For 8 crystals of three elements, the density, mean nearest-neighbour distance and formation energy are given in the following table. The values were obtained from calculations with MACE-MPA-0 in MACE 0.3.16. It should be kept in mind that the mean atomic mass follows from the formula and is not a result of the calculations.

| crystal | mean atomic mass (u) | density (g/cm³) | mean nearest-neighbour distance (Å) | formation energy (eV/atom) |
|---|---|---|---|---|
| ZrNb7N8 (Pmmm) | 53.4 | 7.89 | 2.20 | -1.04 |
| MgTiO3 (R3m) | 24.0 | 3.29 | 1.88 | -2.79 |
| ScAlN2 (I4_1/amd) | 25.0 | 4.13 | 2.04 | -1.49 |
| AuSn2Sb2 (Aea2) | 135.6 | 8.48 | 2.91 | -0.01 |
| Cs6Cl4O (R-3c) | 86.8 | 3.54 | 3.12 | -1.81 |
| Fe2CoNi2 (Cm) | 57.6 | 8.42 | 2.49 | 0.00 |
| ZrTiO4 (P2_1/m) | 33.8 | 4.95 | 1.97 | -3.29 |
| BaPd2As2 (I4/mmm) | 100.0 | 7.67 | 2.77 | -0.76 |

The highest formation energy in the table is found for Fe2CoNi2 (0.00 eV/atom), and the lowest formation energy for ZrTiO4 (-3.29 eV/atom). When the crystals are compared in pairs, the one with the higher density usually also has the higher formation energy.

An exception to this tendency is formed by ZrTiO4 and Cs6Cl4O. The density of ZrTiO4 is higher (4.95 g/cm³ against 3.54 g/cm³), yet its formation energy (-3.29 eV/atom) is lower than that of Cs6Cl4O (-1.81 eV/atom). A mean formation energy of -2.63 eV/atom is found for the 3 crystals that contain oxygen, and one of -0.66 eV/atom for all the others.